## Calculated mean nearest-neighbour distance and density across crystals that contain aluminium

The values of mean nearest-neighbour distance and density in the table come from PW91 calculations in SIESTA on 11 crystals that contain aluminium. The column for mean atomic mass follows directly from each formula and involves no calculation of the crystal.

```
crystal	structure	mean nearest-neighbour distance (Å)	density (g/cm³)	mean atomic mass (u)
Al2Pt	I4/mcm	2.658	8.302	83.0
Al2GaN3	P3m1	1.923	4.140	27.6
AlN	zinc blende	1.909	3.176	20.5
Al2Ir	P4/mmm	2.576	7.797	82.1
AlSb	wurtzite	2.704	4.044	74.4
Sc4AlInIr2	Pmmm	2.859	7.662	88.3
ZrAl3	Cu3Au type	2.906	4.118	43.0
AlB2	P6/mmm	1.966	3.080	16.2
TiNbAl4	Amm2	2.735	4.176	41.5
Al3Cu2Ru5	P2/m	2.575	8.855	71.3
Al2GaN3	P6_3mc	1.920	4.139	27.6
```

A larger mean nearest-neighbour distance tends to go with a higher mean atomic mass in this set. One exception involves ZrAl3 and Al2Pt. The mean nearest-neighbour distance of ZrAl3 is larger (2.906 Å against 2.658 Å), but its mean atomic mass is lower (43.0 u against 83.0 u). ZrAl3 shows the largest mean nearest-neighbour distance in the table (2.906 Å), while AlN shows the smallest (1.909 Å). The mean nearest-neighbour distance barely separates AlSb (2.704 Å) from TiNbAl4 (2.735 Å), yet their mean atomic mass differs clearly, at 74.4 u and 41.5 u.